# A table of Young's modulus and elastic constant C11 for crystals of space group P-3m1

Here we look at 19 crystals of space group P-3m1. For each one, PBE calculations in VASP gave the Young's modulus and elastic constant C11 shown in the table.

| crystal | Young's modulus (GPa) | C11 (GPa) |
|---|---|---|
| Mg3SO2 | 172.3 | 210.2 |
| Tl2SnF6 | 17.7 | 38.7 |
| BaMg2Sb2 | 59.4 | 69.5 |
| SrMg2P2 | 98.3 | 109.9 |
| TiMoN2 | 523.2 | 526.3 |
| Mg2SnSe3 | 80.3 | 93.8 |
| MgSn2Se2S | 71.2 | 87.9 |
| TaMoN2 | 527.9 | 543.3 |
| CoAuAs2 | 34.5 | 146.9 |
| SrMg2Sb2 | 62.5 | 74.8 |
| BaNa2S2 | 51.3 | 60.6 |
| AlAgTe2 | 30.5 | 77.7 |
| AlGaAg2O4 | 141.1 | 246.9 |
| SiSn | 53.2 | 67.4 |
| Mg3Sb2 | 43.9 | 72.5 |
| CsTlCl2 | 16.0 | 20.4 |
| CaMg2Sb2 | 63.8 | 78.2 |
| Si2Sn | 101.1 | 121.1 |
| SrMg2Bi2 | 53.8 | 64.8 |

TaMoN2 has the highest Young's modulus, 527.9 GPa, and CsTlCl2 the lowest, 16.0 GPa. In most cases a crystal with a higher elastic constant C11 than another also has a higher Young's modulus.

One pair that goes against it is CoAuAs2 (elastic constant C11 146.9 GPa, Young's modulus 34.5 GPa) and SrMg2Sb2 (elastic constant C11 74.8 GPa, Young's modulus 62.5 GPa). CoAuAs2 has the higher elastic constant C11, yet its Young's modulus is lower. A series in which one element moves down its group shows the Young's modulus decreasing at every step: CaMg2Sb2 63.8 GPa, SrMg2Sb2 62.5 GPa, BaMg2Sb2 59.4 GPa.